### Calculated outward shift of the neighbours, defect formation energy and maximum shift of a host atom for point defects in crystals that contain nitrogen

We use UPET 0.3.1 with PET-OMAD-S to calculate the outward shift of the neighbours, defect formation energy and maximum shift of a host atom of 18 point defects in crystals that contain nitrogen. The table shows the results.

```
crystal	crystal structure	defect	mean outward shift of neighbours (Å)	defect formation energy (eV)	max. shift of a host atom (Å)
Y2Sc3AlN6	Cm	N vacancy (next to 1 Al), cell of 35 atoms	0.02	3.764	0.1
Al4Ga2As3N3	P3m1	N vacancy (next to 4 Al), cell of 35 atoms	0.07	3.132	0.4
TaVN	P4/nmm	Ta vacancy, cell of 23 atoms	0.03	3.086	0.1
Hf2Ti2NbN5	R3m	N vacancy (site 1 of 5), cell of 39 atoms	0.04	3.058	0.1
HfTi3CN3	P4/mmm	N vacancy (next to 6 Ti), cell of 31 atoms	0.11	2.888	0.1
HfTi2N3	P-3m1	Hf vacancy, cell of 47 atoms	0.05	2.836	0.1
SiGe5N8	R-3m	N vacancy (next to 4 Ge), cell of 27 atoms	-0.02	2.268	0.2
Hf3TiN4	Pm-3m	Ti vacancy, cell of 31 atoms	0.09	2.139	0.1
Ti5CN4	C2/m	C-on-N antisite (site 2 of 2), cell of 30 atoms	-0.02	1.845	0.0
Zr4C3N	Pm-3m	C vacancy, cell of 31 atoms	0.08	1.465	0.1
AlInSbN	P3m1	In vacancy, cell of 35 atoms	0.51	1.084	0.5
Y2ScInN4	I-4m2	Y-on-Sc antisite, cell of 32 atoms	0.06	0.219	0.1
ZrHfTi4N6	C2/m	Hf-on-Ti antisite (site 1 of 2), cell of 24 atoms	0.04	0.098	0.0
HfTiN2	Pmmn	Hf-on-Ti antisite, cell of 32 atoms	0.02	0.084	0.0
HfMoN2	P-6m2	Mo vacancy, cell of 31 atoms	0.16	-0.033	0.3
Ga2AsN	R3m	As vacancy, cell of 27 atoms	-0.21	-0.188	0.5
ZrNbN2	P-6m2	Zr-on-Nb antisite, cell of 36 atoms	0.04	-1.183	0.0
InAlN2	R3m	Al-on-In antisite, cell of 28 atoms	-0.20	-3.210	0.2
```

We find no clear connection between the defect formation energy and the outward shift of the neighbours of these crystals. If we split the table, the 3 crystals that contain indium reach a mean defect formation energy of -0.636 eV, and the rest reach 1.684 eV. Of all the crystals here, the N vacancy in Y2Sc3AlN6 shows the highest defect formation energy, at 3.764 eV, while the Al-on-In antisite in InAlN2 shows the lowest defect formation energy, at -3.210 eV. These energies describe neutral defects, with atoms exchanged with the pure elements.